## Band gaps for a set of crystals that contain chlorine

Calculated values of the band gaps follow for 11 crystals that contain chlorine. The method is r2SCAN, and the program is the unnamed code. The mean atomic mass requires no calculation beyond the formula.

```json
[
  {"crystal": "NbCl5", "structure": "C2/m", "mean atomic mass (u)": 45.03, "band gap (eV)": 2.5},
  {"crystal": "CaClF", "structure": "P4/nmm", "mean atomic mass (u)": 31.51, "band gap (eV)": 6.3},
  {"crystal": "CdCl2", "structure": "R-3m", "mean atomic mass (u)": 61.10, "band gap (eV)": 4.0},
  {"crystal": "NaCl", "structure": "zinc blende", "mean atomic mass (u)": 29.22, "band gap (eV)": 5.5},
  {"crystal": "TlCl", "structure": "CsCl type", "mean atomic mass (u)": 119.91, "band gap (eV)": 2.5},
  {"crystal": "BeCl2", "structure": "Ibam", "mean atomic mass (u)": 26.64, "band gap (eV)": 7.2},
  {"crystal": "ZrCl2", "structure": "R3m", "mean atomic mass (u)": 54.04, "band gap (eV)": 1.1},
  {"crystal": "NaCl", "structure": "P6_3/mmc", "mean atomic mass (u)": 29.22, "band gap (eV)": 5.5},
  {"crystal": "MnCl3", "structure": "ReO3 type", "mean atomic mass (u)": 40.32, "band gap (eV)": 0.0},
  {"crystal": "NaCl", "structure": "NiAs type", "mean atomic mass (u)": 29.22, "band gap (eV)": 5.9},
  {"crystal": "CoCl2", "structure": "R-3m", "mean atomic mass (u)": 43.28, "band gap (eV)": 1.6}
]
```

A larger band gap generally goes with a lower mean atomic mass. An exception: CdCl2, with a larger band gap than MnCl3 (4.0 eV against 0.0 eV), has a mean atomic mass of 61.10 u, which is higher than the 40.32 u of MnCl3. Likewise, CaClF has a larger band gap than NaCl (zinc blende) (6.3 eV vs. 5.5 eV) and nevertheless a higher mean atomic mass (31.51 u vs. 29.22 u).